Below are 13 point defects in crystals that contain arsenic. For each, the outward shift of the neighbours and maximum shift of a host atom are given. The values come from PET-OMat-S calculations in UPET.

```
crystal        crystal structure                                                                      defect  mean outward shift of neighbours (Å)  max. shift of a host atom (Å)
SbAsTe2S                       –                                         Sb vacancy, sheet, cell of 34 atoms                                  0.36                           0.40
Al2SbAs                    P-4m2                                         Sb-on-As antisite, cell of 32 atoms                                  0.14                           0.15
Ga4Sb3As                    P3m1                           As-on-Ga antisite (site 4 of 4), cell of 32 atoms                                  0.08                           0.11
ZnSiAs2               I2_12_12_1  Zn-on-Si antisite, −1% biaxial strain in the (100) plane, cell of 32 atoms                                  0.04                           0.11
AlGaIn2As4                   R3m                           As-on-In antisite (site 1 of 2), cell of 32 atoms                                 -0.03                           0.05
AlIn4As5                     R3m                           As-on-In antisite (site 3 of 4), cell of 30 atoms                                 -0.04                           0.04
In4SbAs3                   P-43m                                         As-on-In antisite, cell of 32 atoms                                 -0.04                           0.12
Al2Ga3InAs4P2                 P1                            P-on-As antisite (site 4 of 8), cell of 24 atoms                                 -0.07                           0.08
Al2In3As3P2                  R3m                                  Al vacancy (site 2 of 2), cell of 29 atoms                                 -0.10                           0.31
Al7As3P4                     R3m                                   P vacancy (site 2 of 4), cell of 41 atoms                                 -0.13                           0.35
Ga2InSbAs2                  Imm2  Ga-on-In antisite, −1% biaxial strain in the (001) plane, cell of 30 atoms                                 -0.13                           0.14
Al6As5P                     P3m1                                  As vacancy (site 4 of 5), cell of 47 atoms                                 -0.15                           0.31
Al5As4P                      R3m                                  As vacancy (site 1 of 4), cell of 29 atoms                                 -0.19                           0.19
```

The maximum shift of a host atom does not predict the outward shift of the neighbours here. No clear tendency is visible. The Sb vacancy in SbAsTe2S has the largest outward shift of the neighbours in the table, 0.36 Å. The As vacancy in Al5As4P has the smallest outward shift of the neighbours, -0.19 Å.